# Properties of films with (110) faces that contain sulfur: band gap and ionisation energy

Listed here are 10 films with (110) faces that contain sulfur with their band gap and ionisation energy. The values were calculated with LDA, using GPAW. The geometries were taken from an earlier relaxation with PBEsol.

```
crystal,crystal structure,film,band gap (eV),ionisation energy (eV)
TiSnS4(110),Imma,7.5 Å,0.53,6.28
ZnS(110),zinc blende,7.6 Å,2.41,6.31
SnS(110),Pnma,9.4 Å,0.67,5.26
Pb2SeS(110),P4mm,12.3 Å,1.00,4.57
Hf3Sn3S10O2(110),–,"8 Å, O at the surface",0.69,6.10
CuInS2(110),I-42d,7.8 Å,0.70,5.22
CdS(110),zinc blende,10.3 Å,1.41,6.14
HgS(110),–,"12 Å, S at the surface",0.39,5.73
Hg2SeS(110),Pmc2_1,7.4 Å,0.58,5.61
Hf3Sn3Se2S10(110),–,"8 Å, Se at the surface",0.66,6.23
```

The ionisation energy is highest for ZnS(110) and lowest for Pb2SeS(110), the two values being 6.31 eV and 4.57 eV. Across the table, the band gap does not follow the ionisation energy in any evident way. TiSnS4(110) and ZnS(110) have almost the same ionisation energy (6.28 eV and 6.31 eV), but their band gaps differ clearly: 0.53 eV against 2.41 eV.